The table lists density and band gap for 9 crystals that contain fluorine, calculated with LDA in GPAW. LDA usually gives band gaps that are smaller than measured.

```
crystal                    density (g/cm³)  band gap (eV)
BaBrF (P4/nmm)                       5.537          4.560
RbLaF4 (R-3m)                        4.704          6.570
LiF (wurtzite)                       2.229          7.482
CsHfF3 (cubic perovskite)            7.616          0.000
ScF3 (ReO3 type)                     2.717          6.376
HgPb3F8 (Pm-3m)                      8.696          3.144
MoF6 (Im-3m)                         2.998          4.458
Mg2SnF6 (P-62m)                      4.028          3.679
Cu2ClF (P4/mmm)                      5.886          0.000
```

The band gap and the density tend to move in opposite directions across the table. Counterexample: BaBrF, band gap 4.560 eV, density 5.537 g/cm³, against Mg2SnF6, band gap 3.679 eV, density 4.028 g/cm³. The band gap is larger for BaBrF, the density higher. Another case is RbLaF4 against MoF6. The band gap is 6.570 eV for RbLaF4 and 4.458 eV for MoF6, so RbLaF4 has the larger band gap. Its density, however, is higher, at 4.704 g/cm³ compared with 2.998 g/cm³ for MoF6.